### A comparison of mean nearest-neighbour distance, density and formation energy among crystals that contain chromium

For 19 crystals that contain chromium, the mean nearest-neighbour distance, density and formation energy were calculated with PBE using the unnamed code, and the results are collected in the following table. Unlike the other columns, the mean atomic mass does not come from the calculations. It is fixed by the formula of each crystal.

| crystal | mean nearest-neighbour distance (Å) | mean atomic mass (u) | density (g/cm³) | formation energy (eV/atom) |
|---|---|---|---|---|
| CrNiTe2 (P-3m1) | 2.715 | 91.5 | 7.573 | -0.08 |
| Cr2Tl (I4/mmm) | 2.572 | 102.8 | 11.139 | 0.62 |
| NbCrW2AsP (P4mm) | 2.569 | 103.1 | 11.245 | -0.15 |
| Ti4CrFe2Co (R3m) | 2.553 | 51.8 | 6.550 | -0.31 |
| Ti4CrFe2Ir (R3m) | 2.545 | 68.4 | 8.307 | -0.47 |
| Ti4CrFe2Ni (R3m) | 2.543 | 51.7 | 6.479 | -0.29 |
| Cr2Cl5 (C2/c) | 2.365 | 40.2 | 2.892 | -0.97 |
| Zr2CrB2 (P4/mbm) | 2.243 | 51.2 | 6.473 | -0.50 |
| Nb2CrB2 (P4/mbm) | 2.181 | 51.9 | 7.500 | -0.66 |
| Zr2TiCrN4 (P2/m) | 2.172 | 42.3 | 6.591 | -1.33 |
| Hf2TiCrN4 (P2/m) | 2.171 | 64.1 | 10.124 | -1.32 |
| TiNb2CrN4 (P2/m) | 2.122 | 42.7 | 7.074 | -0.99 |
| ZrCr3N4 (Cmmm) | 2.103 | 37.9 | 6.393 | -0.69 |
| ZrTiCrN3 (I4mm) | 2.055 | 38.9 | 6.187 | -1.24 |
| Cr3C2 (Pnma) | 2.010 | 36.0 | 6.827 | -0.17 |
| Cr2F5 (C2/c) | 1.937 | 28.4 | 3.517 | -2.46 |
| CrAl2B6 (R-3m) | 1.916 | 19.0 | 3.911 | -0.16 |
| Cr2AlO4 (I4_1/amd) | 1.881 | 27.9 | 4.528 | -2.08 |
| CrMoO6 (Cmmm) | 1.823 | 30.5 | 3.596 | -1.54 |

Of the crystals listed, Cr2Tl has the highest formation energy (0.62 eV/atom), while the lowest formation energy belongs to Cr2F5 (-2.46 eV/atom). On the whole, the formation energy follows the mean nearest-neighbour distance, with crystals of larger mean nearest-neighbour distance mostly showing a higher formation energy. Comparing Cr2Cl5 with CrAl2B6 shows a departure from the tendency: Cr2Cl5 has the larger mean nearest-neighbour distance (2.365 Å versus 1.916 Å) but the lower formation energy (-0.97 eV/atom versus -0.16 eV/atom). Comparing Cr2F5 with CrAl2B6 is instructive here: their mean nearest-neighbour distance differs only slightly, 1.937 Å against 1.916 Å, while their formation energy is clearly different, -2.46 eV/atom against -0.16 eV/atom. PBE usually gives volumes slightly larger than measured ones, and hence densities that are slightly too low.